Using UPET and PET-OMAD-S, we calculated the change in volume per atom and distance to the site's neighbours for 9 point defects in crystals that contain germanium, and the table shows the results.

```
crystal,crystal structure,defect,change in volume (%),mean distance to neighbours (Å)
Si6GeC5,P31m,"B-doped, cell of 36 atoms",1.1,1.94
Si4Ge5Sn,R3m,"Al-doped, cell of 40 atoms",0.4,2.44
SiGe3,P3m1,4.17% As,0.4,2.50
TiSiGe,Imm2,11.1% Al,0.1,2.76
SiGe,wurtzite,"As-doped, cell of 48 atoms",0.1,2.43
SiGeO4,P-42_1m,"Al-doped, cell of 24 atoms",-0.4,1.88
Ge3Sn,P-6m2,25% In,-0.4,2.67
MgCu2GeTe4,I-42m,5% As,-1.3,2.42
GeSn3,P2/m,4.17% Ga,-1.5,2.58
```

In this table, distance to the site's neighbours and change in volume per atom show no clear connection. A similar distance to the site's neighbours does not guarantee a similar change in volume per atom. As-doped SiGe and MgCu2GeTe4 with 5% As are close in distance to the site's neighbours (2.43 Å and 2.42 Å) yet differ clearly in change in volume per atom (0.1 % and -1.3 %). TiSiGe with 11.1% Al has the largest distance to the site's neighbours in the table, at 2.76 Å, and Al-doped SiGeO4 the smallest, at 1.88 Å.